For 12 crystals of four elements, we calculated the elastic constant C44, longitudinal speed of sound and elastic constant C11 with MACE-MPA-0 as implemented in MACE. Calculations of this kind do not show whether all of these crystals can be made. Some of them exist only on paper.

```
crystal     structure  C44 (GPa)  longitudinal speed of sound (km/s)  C11 (GPa)
HfSi2SnO8         I-4      57.82                                6.99        413
ZrNbCrN3         P3m1     135.62                                7.33        401
NbAlWC         P6_3mc     119.59                                5.75        319
BaZrAl2O6      P4/mmm     125.82                                7.46        286
MgCdSn2O6          R3      42.42                                5.79        258
AlNiWMo         F-43m      57.88                                4.84        229
Sc2TiSbO6          R3      52.73                                6.56        221
YPbPSe         P4/mmm      21.28                                4.07        105
Zn3TeSeS         P3m1      19.08                                4.06         85
Ga2InB2Sb5        R3m      22.05                                3.86         77
SnPb2SeS2        P3m1      26.08                                3.22         72
ZnAg2SnS4       I-42m      24.53                                4.00         60
```

Of all crystals listed, BaZrAl2O6 has the highest longitudinal speed of sound (7.46 km/s), while SnPb2SeS2 has the lowest longitudinal speed of sound (3.22 km/s). Crystals with a higher elastic constant C11 tend to have a higher longitudinal speed of sound as well. A departure from this pattern appears for HfSi2SnO8 and BaZrAl2O6. The elastic constant C11 is higher for HfSi2SnO8 (413 GPa) than for BaZrAl2O6 (286 GPa), yet the longitudinal speed of sound is lower for HfSi2SnO8 (6.99 km/s) than for BaZrAl2O6 (7.46 km/s). Separating the 3 crystals that contain sulfur from the rest gives mean longitudinal speed of sound values of 3.76 km/s and 5.85 km/s, respectively.